For each of 16 point defects in crystals that contain germanium, gap between filled and empty levels and maximum atomic spin moment are given. These were obtained with HSE06@PBE, run in GPAW 26.7.0. The geometries used here come from an earlier relaxation with PBEsol.

```
crystal     crystal structure                                                                   defect  gap between filled and empty levels (eV)  max. spin moment of an atom (μB)
GeSe2                    Fdd2                                               Sb-doped, cell of 36 atoms                                     0.592                              0.13
GeSeS                      Cc                                                                 8.33% Sb                                     0.975                              0.23
Si7Ge5N16                  P1                                               Sb-doped, cell of 28 atoms                                     1.046                              0.19
CaLi2GeSO3                 Cm                                               Sb-doped, cell of 32 atoms                                     1.149                              0.17
SiGeN2O                  P2_1                      N vacancy (next to 1 Ge and 2 Si), cell of 29 atoms                                     1.330                              0.14
MgGeN2                   P3m1  Mg vacancy, −2.25% biaxial strain in the (0001) plane, cell of 35 atoms                                     1.360                              0.21
HfSiGe2O8                Cmmm                                                                  12.5% N                                     1.768                              0.27
Zr2SiGeO8                 I-4                                               Ta-doped, cell of 24 atoms                                     1.813                              0.69
Si5GeN8                    Pm                                                                  6.25% C                                     2.016                              0.22
Si3Ge3N8                   Cc                                                C-doped, cell of 28 atoms                                     2.126                              0.24
Si3GeO8                   P-4                               Si vacancy (site 2 of 2), cell of 23 atoms                                     2.539                              0.50
ZrHfGe2O8                 I-4                                                N-doped, cell of 24 atoms                                     2.579                              0.27
GeC3O8                     C2                                                                  12.5% N                                     2.608                              0.30
HfGeO4                 I4_1/a                                                N-doped, cell of 24 atoms                                     2.633                              0.27
GeSnO4                   Cmmm                                         F interstitial, cell of 25 atoms                                     3.043                              0.43
GeO2                   P3_221                                                                  5.56% N                                     3.216                              0.31
```

Of all entries, Ta-doped Zr2SiGeO8 has the largest maximum atomic spin moment (0.69 μB) and Sb-doped GeSe2 the smallest (0.13 μB). A tendency is seen: as the maximum atomic spin moment rises, the gap between filled and empty levels mostly rises with it. Against this trend, the gap between filled and empty levels of Ta-doped Zr2SiGeO8 (1.813 eV) is smaller than that of N-doped HfGeO4 (2.633 eV), even though the maximum atomic spin moment of Ta-doped Zr2SiGeO8 (0.69 μB) is larger than that of N-doped HfGeO4 (0.27 μB). Averaged over the 10 crystals that contain oxygen, the maximum atomic spin moment is 0.34 μB. Over the remaining crystals it is 0.20 μB.